## Calculated density, mean nearest-neighbour distance and net spin moment per atom for crystals that contain titanium

For 10 crystals that contain titanium, the density, mean nearest-neighbour distance and net spin moment per atom were calculated with PBE in VASP, and the results are collected below.

```
crystal              density (g/cm³)  mean nearest-neighbour distance (Å)  net moment per atom (μB)
TiNbO4 (I-4m2)                   4.5                                2.006                     0.113
Ti2TaNbO8 (Immm)                 6.0                                2.010                     0.121
ZrHfTiNbO8 (P2)                  5.5                                2.013                     0.059
TiCrC (P3m1)                     5.5                                2.023                     0.150
LaTiRu2O6 (R3)                   6.7                                2.049                     0.100
ZrTiCr2N4 (P4/mmm)               6.1                                2.088                     0.668
NdTiSO2 (P4/mmm)                 5.6                                2.235                     0.709
TiTaNb2Co8 (P3m1)                9.8                                2.485                     0.324
TiNb3Co8 (P-4m2)                 8.8                                2.493                     0.175
TiNbAl2Co4 (P4/mmm)              7.0                                2.550                     0.375
```

- On the whole, the mean nearest-neighbour distance is larger where the net spin moment per atom is larger, although the rule is not strict.
- Not every pair fits, however. Compared with TiNb3Co8, ZrTiCr2N4 has the larger net spin moment per atom, 0.668 μB against 0.175 μB, and still its mean nearest-neighbour distance of 2.088 Å is smaller than the 2.493 Å of TiNb3Co8.
- The mean net spin moment per atom is 0.195 μB for the 6 crystals that contain niobium and 0.407 μB for those that do not.
- Of the crystals in the table, NdTiSO2 has the largest net spin moment per atom, at 0.709 μB, while ZrHfTiNbO8 has the smallest, at 0.059 μB.

These results say nothing about whether every crystal listed can be synthesised, and some are known only as computed structures.